# Results for crystals that contain arsenic: net spin moments per atom

For this part of the work we calculated the net spin moments per atom of 6 crystals that contain arsenic, using LDA as implemented in SIESTA 5.4.2, and the results are collected in the table below. The structures used here were relaxed beforehand with rev-vdW-DF2. Unlike the other columns, the mean atomic mass was not calculated but taken from the formula of each crystal.

```
crystal,structure,net moment per atom (μB),mean atomic mass (u)
Mn2As2CO2,C2/m,0.000,43.39
MnBeAsCl,Cm,0.000,43.58
CoIrAs2O6,P4mm,0.180,49.70
VCrAs2Cl2,P-6m2,0.063,53.95
CrAsBr,P3m1,0.686,68.94
CrAsSe4,P2/m,0.296,73.80
```

- As the net spin moment per atom becomes larger, the mean atomic mass generally becomes higher as well, though a few crystals may depart from this pattern.
- Against this trend, CoIrAs2O6 combines a larger net spin moment per atom than VCrAs2Cl2 (0.180 μB versus 0.063 μB) with a mean atomic mass that is lower (49.70 u versus 53.95 u).
- On average, the net spin moment per atom is 0.348 μB among the 3 crystals that contain chromium, compared with 0.060 μB among the rest of the table.